Table of distance to the site's neighbours, change in volume per atom and density of states near the Fermi level for point defects in crystals that contain selenium

The table lists the calculated distance to the site's neighbours, change in volume per atom and density of states near the Fermi level of 10 point defects in crystals that contain selenium, obtained with PBE+D3(BJ) in the unnamed code.

| crystal | crystal structure | defect | mean distance to neighbours (Å) | change in volume (%) | DOS within 0.4 eV of the Fermi level (states/eV per atom) |
|---|---|---|---|---|---|
| GeSeS | P-3m1 | 4.17% In | 2.6857 | 0.64 | 0.24 |
| TaPt3Se6S2 | Pm | P-doped, cell of 36 atoms | 2.4355 | -1.47 | 0.25 |
| HfTiSe2S2 | P2/m | 12.5% As | 2.6085 | -1.44 | 0.26 |
| VWSeS3 | P3m1 | Cr-doped, cell of 24 atoms | 2.3703 | -0.86 | 0.30 |
| NbWSe2S2 | P3m1 | 25% Bi | 3.0807 | 2.60 | 0.31 |
| HfTaSe3S | Cm | 25% Sb | 2.8578 | 1.16 | 0.37 |
| ScVSe2S2 | P3m1 | Br-doped, cell of 24 atoms | 2.5790 | 1.71 | 0.48 |
| VWSe2S2 | P3m1 | 25% As | 2.5845 | -0.01 | 0.50 |
| NbMoSe2S2 | P-6m2 | 12.5% Bi | 2.8691 | 2.35 | 0.50 |
| NbWSe4 | P-6m2 | 25% Cl | 2.5707 | -2.64 | 0.70 |

Where the distance to the site's neighbours is larger, the change in volume per atom is mostly larger as well. GeSeS with 4.17% In runs against this tendency: its distance to the site's neighbours is larger than that of Br-doped ScVSe2S2 (2.6857 Å vs. 2.5790 Å), but its change in volume per atom is smaller (0.64 % vs. 1.71 %). The same holds for NbWSe4 with 25% Cl and Cr-doped VWSeS3: although the distance to the site's neighbours of NbWSe4 with 25% Cl (2.5707 Å) is larger than that of Cr-doped VWSeS3 (2.3703 Å), the change in volume per atom of NbWSe4 with 25% Cl (-2.64 %) is smaller than that of Cr-doped VWSeS3 (-0.86 %). NbWSe2S2 with 25% Bi has the largest change in volume per atom in the table (2.60 %), and NbWSe4 with 25% Cl has the smallest change in volume per atom (-2.64 %). The distance to the site's neighbours of Br-doped ScVSe2S2 (2.5790 Å) is close to that of NbWSe4 with 25% Cl (2.5707 Å), whereas their change in volume per atom differs clearly, at 1.71 % and -2.64 %.